Calculations with r2SCAN+D3(BJ) in VASP provided the ionisation energy, electron affinity and band gap of the 10 films with (110) faces collected in the following table. Structural relaxation preceded these calculations and was performed with PBE.

| crystal | crystal structure | film | ionisation energy (eV) | electron affinity (eV) | band gap (eV) |
|---|---|---|---|---|---|
| ZnO(110) | rock salt | 10.7 Å | 5.198 | 4.92 | 0.3 |
| BAs(110) | zinc blende | 15.3 Å | 5.286 | 4.73 | 0.6 |
| GeSe2(110) | I-42d | 12.9 Å | 6.402 | 4.70 | 1.7 |
| TlAs(110) | – | 9 Å, As at the surface | 4.884 | 4.49 | 0.4 |
| InAs(110) | – | 9 Å, As at the surface | 5.161 | 4.09 | 1.1 |
| In2SbAs(110) | – | 9 Å, Sb at the surface | 4.706 | 3.85 | 0.9 |
| InSb(110) | – | 9 Å, Sb at the surface | 4.791 | 3.84 | 0.9 |
| AlCuS2(110) | I-42d | 3.8 Å | 6.084 | 3.10 | 3.0 |
| SnC(110) | zinc blende | 9.0 Å, H-capped | 4.683 | 2.71 | 2.0 |
| Ba2S3(110) | I4_1md | 8.6 Å | 4.296 | 1.81 | 2.5 |

Of all the entries, AlCuS2(110) shows the largest band gap (3.0 eV), while ZnO(110) shows the smallest band gap (0.3 eV). The table shows a tendency for the electron affinity to decrease as the band gap increases, such that crystals with a larger band gap mostly have a smaller electron affinity. One deviation concerns GeSe2(110) and In2SbAs(110). The band gap is larger for GeSe2(110), at 1.7 eV against 0.9 eV, but the electron affinity of GeSe2(110), 4.70 eV, is larger than that of In2SbAs(110), 3.85 eV. Among the crystals in the table, 4 contain arsenic. Their mean band gap is 0.8 eV, compared with 1.7 eV for the remainder.